### Change in volume per atom and distance to the site's neighbours of point defects in crystals that contain tin

The table covers 13 point defects in crystals that contain tin. Their change in volume per atom and distance to the site's neighbours were not measured but calculated, using PBEsol as implemented in VASP 6.6.1.

```
crystal    crystal structure                                               defect  change in volume (%)  mean distance to neighbours (Å)
Si6Ge5Sn                P3m1                                             16.7% Ga                  1.35                             2.44
Si2Ge5Sn3                R3m                                               20% As                  1.14                             2.50
SiGe5Sn2                P3m1                                               25% Sb                  1.04                             2.66
SnC              zinc blende                                              6.25% B                  0.83                             2.20
SiGe2Sn                 Pmm2                                                25% P                  0.32                             2.54
SnPb4S5               I4/mmm                                               25% Bi                 -0.09                             2.91
Si5SnC6                 P3m1                                              16.7% N                 -1.01                             1.89
Au5Sn                    R32                           Ga-doped, cell of 24 atoms                 -1.35                             2.88
ZrSn3S8                 R-3m                                             16.7% Ga                 -2.36                             2.49
GeSn3Te4                  Cm  12.5% As, +1.2% biaxial strain in the (10-10) plane                 -2.60                             2.97
Si3Ge5Sn2                R3m                                               25% Ga                 -2.71                             2.44
Cs2SnCl6               Fm-3m                                               25% Ba                 -4.05                             3.50
Si3Sn5                    Cm                                                 5% C                 -4.65                             2.29
```

Knowing the change in volume per atom of a crystal here gave no clear indication of its distance to the site's neighbours. At the two ends of the range of distance to the site's neighbours stood Cs2SnCl6 with 25% Ba with 3.50 Å and Si5SnC6 with 16.7% N with 1.89 Å. The 7 crystals that contain silicon had a mean distance to the site's neighbours of 2.39 Å, the others one of 2.83 Å.